Crystals of space group I-42m that contain sulfur compared by elastic constant C44 and lattice parameter c

We calculated the elastic constant C44 and lattice parameter c of 10 crystals of space group I-42m that contain sulfur with PBEsol, using the unnamed code, and collect the values below.

| crystal | C44 (GPa) | c (Å) |
|---|---|---|
| Mg2ZnHgS4 | 28.8 | 11.1096 |
| AlAgHg2S4 | 24.4 | 11.0894 |
| LiMg2GaS4 | 29.8 | 10.7234 |
| Be2InCuS4 | 55.7 | 10.5566 |
| TiCdCu2S4 | 20.7 | 10.5547 |
| GaCu2BS4 | 62.2 | 10.2592 |
| Be2AlCuS4 | 65.2 | 10.1998 |
| Cu3PS4 | 51.5 | 10.1435 |
| Be2GaCuS4 | 66.0 | 10.1424 |
| BaNa2SiS4 | 14.7 | 7.7355 |

No crystal in the table exceeds the elastic constant C44 of Be2GaCuS4, and none falls below that of BaNa2SiS4. In these data, the lattice parameter c does not follow the elastic constant C44 in any clear way. Averaged over the 3 crystals that contain beryllium, the elastic constant C44 is 62.3 GPa. The remaining crystals average 33.2 GPa.